# Table of net spin moment per atom, density and mean nearest-neighbour distance for crystals of space group P4/mmm

This table holds calculated values of the net spin moment per atom, density and mean nearest-neighbour distance for 11 crystals of space group P4/mmm. The calculations were done in VASP 6.6.1 at the PBEsol level. We should keep in mind that the mean atomic mass comes from the formula alone, not from the calculations.

| crystal | net moment per atom (μB) | mean atomic mass (u) | density (g/cm³) | mean nearest-neighbour distance (Å) |
|---|---|---|---|---|
| MnAl2Fe | 0.623 | 41 | 5.682 | 2.4702 |
| Sr2VMnO6 | 0.278 | 38 | 5.685 | 2.0431 |
| SmTi2AlN | 1.225 | 57 | 5.810 | 2.3145 |
| TiAl2Co3 | 0.065 | 46 | 6.564 | 2.4699 |
| Eu2TiSnO6 | 1.374 | 57 | 7.502 | 2.1119 |
| Nd2FeNiO6 | 0.976 | 50 | 7.790 | 2.0223 |
| Mn2GaNiN | 0.634 | 50 | 7.951 | 2.0213 |
| MnZn3 | 0.000 | 63 | 7.973 | 2.6228 |
| GdBi2ClO4 | 0.875 | 84 | 8.442 | 2.3893 |
| TiVCo4Sn2 | 0.603 | 71 | 8.930 | 2.5802 |
| NiPt6Ge | 0.000 | 163 | 18.675 | 2.7164 |

The mean nearest-neighbour distance ranges from 2.0213 Å for Mn2GaNiN up to 2.7164 Å for NiPt6Ge. There is a general tendency for the net spin moment per atom to be smaller in crystals whose mean nearest-neighbour distance is larger. An exception appears with SmTi2AlN and Mn2GaNiN. The net spin moment per atom of SmTi2AlN is larger (1.225 μB, against 0.634 μB for Mn2GaNiN), even though SmTi2AlN has the larger mean nearest-neighbour distance (2.3145 Å, against 2.0213 Å). We see the same kind of departure when comparing GdBi2ClO4 with Sr2VMnO6. Here GdBi2ClO4 has the larger mean nearest-neighbour distance, 2.3893 Å as opposed to 2.0431 Å, and yet its net spin moment per atom (0.875 μB) is larger than that of Sr2VMnO6 (0.278 μB). The mean nearest-neighbour distance of MnAl2Fe (2.4702 Å) is close to that of TiAl2Co3 (2.4699 Å). Their net spin moment per atom, however, is quite different, 0.623 μB for MnAl2Fe and 0.065 μB for TiAl2Co3. Calculations of this kind do not tell us whether all of these crystals can actually be made. Some of them exist only on paper.